### Computed minimum direct gap, electron affinity and ionisation energy for a set of sheets that contain bismuth

Listed below are 8 sheets that contain bismuth together with their minimum direct gap, electron affinity and ionisation energy, as calculated with r2SCAN+D3(BJ) in VASP. The geometries used here come from an earlier relaxation with PBE+D3(BJ).

```
crystal,form,minimum direct gap (eV),electron affinity (eV),ionisation energy (eV)
Bi2Sb4Te3Se6,2 layers,0.7,4.629,5.4
Bi2S2O,2 layers,0.8,4.315,5.1
Bi2TeSe2,2 layers,1.0,4.708,5.7
Bi2S3,"parallel, S over a deeper S",1.0,5.246,6.3
Bi2Te3,"turned 180°, Te over Te",1.2,4.221,5.3
Bi4Se3S3,single layer,1.6,5.067,6.4
BiSbI6,single layer,2.7,3.829,6.4
BiSbBr6,2 layers,2.8,4.181,6.9
```

On the whole, the minimum direct gap is larger in crystals whose ionisation energy is higher, although not in every case. A counterexample is provided by Bi2TeSe2 and Bi2Te3. With an ionisation energy of 5.7 eV, Bi2TeSe2 lies above Bi2Te3 at 5.3 eV, but its minimum direct gap, at 1.0 eV, is smaller than the 1.2 eV found for Bi2Te3.

Of the crystals in the table, BiSbBr6 has the highest ionisation energy, at 6.9 eV, and Bi2S2O the lowest, at 5.1 eV. If we separate out the 3 crystals that contain tellurium, their mean ionisation energy comes to 5.5 eV, while the rest average 6.2 eV.